# Mean nearest-neighbour distance and surface energy of films that contain tungsten

The table lists the mean nearest-neighbour distance and surface energy of 15 films that contain tungsten. All values were calculated with PBE in VASP 6.6.1.

| crystal | crystal structure | film | mean nearest-neighbour distance (Å) | surface energy (J/m²) |
|---|---|---|---|---|
| WSiC2(11-20) | R3m | 4.7 Å | 1.88 | 1.902 |
| RuWO4(100) | Cmmm | 13.6 Å | 1.93 | 1.208 |
| WMoN2(11-20) | P3m1 | 5.9 Å | 1.97 | 1.232 |
| HfWO4(100) | P2_1 | 14.9 Å | 2.04 | 1.084 |
| NbW3C4(100) | Imm2 | 5.9 Å | 2.09 | 3.303 |
| WMoSi4(010) | Cmmm | 7.9 Å | 2.54 | 2.342 |
| W2MoSi6(001) | Immm | 4.8 Å | 2.56 | 2.639 |
| WMo2(001) | Fmmm | 6.7 Å | 2.68 | 2.911 |
| WMo(010) | Cmmm | 11.2 Å | 2.69 | 3.022 |
| W2Mo(010) | Fmmm | 11.3 Å | 2.69 | 3.106 |
| TaWMo(010) | Fmm2 | 9.2 Å | 2.73 | 2.789 |
| HfW(100) | Cmmm | 8.3 Å | 2.74 | 2.194 |
| NbW(010) | Cmmm | 6.8 Å | 2.76 | 2.759 |
| TaW(010) | Cmmm | 6.9 Å | 2.76 | 2.817 |
| WSn2(0001) | P6_222 | 12.5 Å | 2.80 | 0.826 |

The largest mean nearest-neighbour distance belongs to WSn2(0001), with 2.80 Å. The smallest mean nearest-neighbour distance belongs to WSiC2(11-20), with 1.88 Å. The mean nearest-neighbour distance does not tell us much about the surface energy in this table. There is no clear pattern.